Using PBE in VASP 6.6.1, we computed the mean nearest-neighbour distance and density of 7 crystals of space group I-4m2 that contain tin. The table summarizes what came out. The mean atomic mass follows from the formula, so it does not depend on the method used.

```json
[
  {"crystal": "GeSnO4", "mean nearest-neighbour distance (Å)": 1.9455, "density (g/cm³)": 5.62, "mean atomic mass (u)": 42.6},
  {"crystal": "TiSnO4", "mean nearest-neighbour distance (Å)": 2.0042, "density (g/cm³)": 4.88, "mean atomic mass (u)": 38.4},
  {"crystal": "Si4Ge5Sn", "mean nearest-neighbour distance (Å)": 2.4570, "density (g/cm³)": 4.23, "mean atomic mass (u)": 59.4},
  {"crystal": "Sc2SnTe2S2", "mean nearest-neighbour distance (Å)": 2.7104, "density (g/cm³)": 4.64, "mean atomic mass (u)": 75.4},
  {"crystal": "SnSb2Te4", "mean nearest-neighbour distance (Å)": 3.0768, "density (g/cm³)": 6.03, "mean atomic mass (u)": 124.7},
  {"crystal": "SnBiSbTe4", "mean nearest-neighbour distance (Å)": 3.1056, "density (g/cm³)": 6.48, "mean atomic mass (u)": 137.1},
  {"crystal": "SrCaHgSn", "mean nearest-neighbour distance (Å)": 3.4251, "density (g/cm³)": 6.00, "mean atomic mass (u)": 111.7}
]
```

The largest mean nearest-neighbour distance in the table belongs to SrCaHgSn, and the smallest mean nearest-neighbour distance belongs to GeSnO4. The table shows a positive tendency between mean atomic mass and mean nearest-neighbour distance. A higher mean atomic mass mostly comes with a larger mean nearest-neighbour distance. A counterexample: GeSnO4 (mean atomic mass 42.6 u, mean nearest-neighbour distance 1.9455 Å) and TiSnO4 (mean atomic mass 38.4 u, mean nearest-neighbour distance 2.0042 Å). The mean atomic mass of GeSnO4 is higher, yet its mean nearest-neighbour distance is smaller.